Lattice parameter a and maximum zone-centre phonon frequency without LO shift of crystals of space group Pmm2 that contain nitrogen from calculation

Covered here: 10 crystals of space group Pmm2 that contain nitrogen, each with its lattice parameter a and maximum zone-centre phonon frequency without LO shift as calculated by MACE-MPA-0+D3(BJ) in MACE.

```
crystal,a (Å),"max. phonon at Γ, no LO shift (cm⁻¹)"
AlB3P2N2,2.9843,1325
InB3PN3,2.7735,1268
GaB3P2N2,2.9738,1255
GaBN2,2.7279,1197
GaB3AsN3,2.7384,1192
AlB3PN3,2.7150,1113
GaB3PN3,2.7395,1100
AlGa2BN4,2.9849,1050
TaNb3N4,2.8840,546
ScNbBr2N2,3.4623,540
```

At 3.4623 Å, the lattice parameter a of ScNbBr2N2 is the largest listed. AlB3PN3 sits at the other end with 2.7150 Å. Comparing lattice parameter a with maximum zone-centre phonon frequency without LO shift across the entries reveals no clear pattern. For AlB3PN3 2.7150 Å, GaB3PN3 2.7395 Å, InB3PN3 2.7735 Å, where one element moves down its group, the lattice parameter a goes up at every step.